### Calculated change in volume per atom and substitution energy of point defects in crystals that contain tin

Using the unnamed code at the LDA level, I obtained the change in volume per atom and substitution energy for 10 point defects in crystals that contain tin, as tabulated below.

| crystal | crystal structure | defect | change in volume (%) | substitution energy (eV) |
|---|---|---|---|---|
| Cd2SnO4 | Pbam | Al-doped, cell of 28 atoms | -2.894 | -1.29 |
| Si3SnC4 | P-43m | Al-doped, cell of 64 atoms | -0.866 | -0.93 |
| GeSnSeS3 | C2/m | Br-doped, cell of 24 atoms | 1.395 | -0.80 |
| Si3Ge3Sn2C2 | R3m | In-doped, cell of 30 atoms | -0.051 | -0.28 |
| Si3Ge4Sn | P3m1 | P-doped, cell of 32 atoms | -0.532 | -0.08 |
| MgSnTeS | R3m | Se-doped, cell of 52 atoms | 0.466 | 0.30 |
| Cu3Ag3Sn2 | Pmm2 | Cd-doped, −0.75% biaxial strain in the (100) plane, cell of 32 atoms | 0.361 | 0.36 |
| PtSn2 | fluorite | Pb-doped, cell of 24 atoms | 0.658 | 0.49 |
| Si4GeSn3 | P-43m | P-doped, cell of 32 atoms | -0.414 | 0.63 |
| SiSn | Cm | B-doped, cell of 32 atoms | -2.843 | 0.88 |

I find no clear relation between the substitution energy and the change in volume per atom in this set. Of all entries, B-doped SiSn has the highest substitution energy (0.88 eV) and Al-doped Cd2SnO4 the lowest (-1.29 eV). The energies I report are for neutral defects, where the exchanged atoms come from or go to the pure elements.